We ran r2SCAN calculations in GPAW for 16 crystals of space group P-4m2 and report their bulk modulus and band gap in the following table.

```
crystal      bulk modulus (GPa)  band gap (eV)
CdZnS2                    69.42            1.9
Ga2AsP                    82.00            1.5
ZnCdTe2                   44.82            1.4
ZnCdSe2                   58.04            1.3
MnBeSe2                   66.20            1.1
Al3CuAs2Te2               66.07            1.1
B2SbAs                   120.51            1.0
GaAlSb2                   55.22            0.8
GaAgSe2                   59.01            0.3
AgInTe2                   42.66            0.2
Li2Ga2SiGe                61.54            0.1
ZnCuS2                    82.94            0.0
Ge3C                     106.37            0.0
SiPb3                     37.04            0.0
ZnGeAs2                   70.90            0.0
TlCuS2                    65.00            0.0
```

No clear tendency links the bulk modulus to the band gap in this table. MnBeSe2 and TlCuS2 have nearly the same bulk modulus (66.20 GPa and 65.00 GPa), but clearly different band gap: 1.1 eV against 0.0 eV.